For 15 crystals of three elements, the density, shear modulus and Debye temperature were computed with MACE-MPA-0, using MACE. The results are given in the table.

\begin{tabular}{lrrrr}
\hline
crystal & structure & density (g/cm³) & shear modulus (GPa) & elastic Debye temperature (K) \\
\hline
In6As5N & P31m & 5.58 & 24 & 229.8 \\
Si6SnPb & R3m & 4.23 & 24 & 272.0 \\
CsMn2B2 & I4/mmm & 4.58 & 26 & 293.6 \\
Mg2MnS3 & I-4m2 & 2.43 & 15 & 296.7 \\
CoPtSi2 & P2\_1 & 10.18 & 44 & 300.1 \\
Zn2AlCu5 & I4/mmm & 7.74 & 40 & 324.4 \\
CeNi4Sn & Cmmm & 8.78 & 52 & 324.4 \\
Mn4CdO8 & C2/m & 4.44 & 29 & 361.9 \\
Ni2SiGe & P2\_1/m & 7.02 & 66 & 435.1 \\
Ti2NiS4 & C2/m & 4.14 & 51 & 459.9 \\
VInO3 & R3c & 6.04 & 62 & 470.0 \\
MnGa2O4 & spinel & 5.41 & 57 & 481.2 \\
TiMoN & I4\_1md & 7.19 & 93 & 521.7 \\
Ta3V2N5 & Amm2 & 11.72 & 135 & 522.4 \\
Zr3Ta4C7 & R3m & 10.76 & 209 & 637.0 \\
\hline
\end{tabular}

Zr3Ta4C7 has the highest Debye temperature in the table (637.0 K), and In6As5N the lowest (229.8 K). Crystals with a higher Debye temperature mostly have a higher shear modulus as well, though this is a tendency and not a strict rule. Compare Mn4CdO8 with CoPtSi2. Although Mn4CdO8 has the higher Debye temperature (361.9 K versus 300.1 K), its shear modulus of 29 GPa is lower than the 44 GPa of CoPtSi2. Another exception is found for MnGa2O4 and Ni2SiGe. With 481.2 K, MnGa2O4 has a higher Debye temperature than Ni2SiGe with 435.1 K, while the shear modulus of MnGa2O4 (57 GPa) is lower than that of Ni2SiGe (66 GPa).